Estimated Vickers hardness and bulk modulus of crystals of space group R3m that contain nitrogen

Table 1 lists the estimated Vickers hardness and bulk modulus of 11 crystals of space group R3m that contain nitrogen, calculated at the SevenNet-0 level with SevenNet 0.13.0. Not all of these crystals are necessarily accessible, since calculations of this kind do not address whether they can be made, and some exist only on paper.

| crystal | estimated Vickers hardness (GPa) | bulk modulus (GPa) |
|---|---|---|
| GaInAsN | 1 | 69.58 |
| AlB4N5 | 28 | 351.56 |
| Al2PN | 5 | 84.83 |
| Al5AsP2N2 | 5 | 93.52 |
| Al4InN5 | 13 | 186.15 |
| GeSn2N4 | 11 | 160.50 |
| Ge2SnN4 | 13 | 183.28 |
| Ga4InN5 | 11 | 164.27 |
| SiGe4SnN8 | 18 | 215.85 |
| B2PN | 12 | 249.01 |
| GaIn6N7 | 8 | 117.66 |

There is a clear tendency for the estimated Vickers hardness to be higher in crystals whose bulk modulus is higher. Exceptions do occur. B2PN has a higher bulk modulus than Al4InN5 (249.01 GPa against 186.15 GPa), yet its estimated Vickers hardness is lower (12 GPa against 13 GPa). Averaged over the 3 crystals that contain gallium, the bulk modulus is 117.17 GPa. The remaining ones average 190.59 GPa. The bulk modulus ranges from 69.58 GPa for GaInAsN to 351.56 GPa for AlB4N5.